### Computed density, Young's modulus, elastic constant C11 and longitudinal speed of sound for crystals of space group I4/mmm that contain platinum

Below are 12 crystals of space group I4/mmm that contain platinum with their density, Young's modulus, elastic constant C11 and longitudinal speed of sound. All values were calculated with PBEsol using the unnamed code.

```
crystal   density (g/cm³)  Young's modulus (GPa)  C11 (GPa)  longitudinal speed of sound (km/s)
Pt3Re                21.7                    405     478.52                                 5.0
Fe2CoPt5             17.2                    291     438.14                                 4.8
NbPt8                20.1                    267     418.97                                 4.5
LiPt8                19.8                    267     405.64                                 4.4
ZrPt8                19.7                    258     410.19                                 4.5
CuPt8                20.4                    233     401.93                                 4.4
Ta8Pt                17.5                    220     326.62                                 4.3
V8Pt                  8.5                    191     342.70                                 6.0
NbAl5Pt2              8.4                    174     217.24                                 5.3
Al2NiPt               9.7                    133     281.61                                 5.0
Al4Pt                 6.5                    128     161.67                                 5.2
Ag3Pt                13.4                    119     188.64                                 4.0
```

- The elastic constant C11 and the Young's modulus mostly move together, so a higher elastic constant C11 usually means a higher Young's modulus.
- ZrPt8 and LiPt8 go against the trend. With 410.19 GPa against 405.64 GPa, ZrPt8 has the higher elastic constant C11, yet its Young's modulus of 258 GPa is lower than the 267 GPa of LiPt8.
- The 3 crystals that contain aluminium have a mean elastic constant C11 of 220.17 GPa, the others one of 379.04 GPa.
- Among these, Pt3Re has the highest elastic constant C11 (478.52 GPa) and Al4Pt has the lowest elastic constant C11 (161.67 GPa).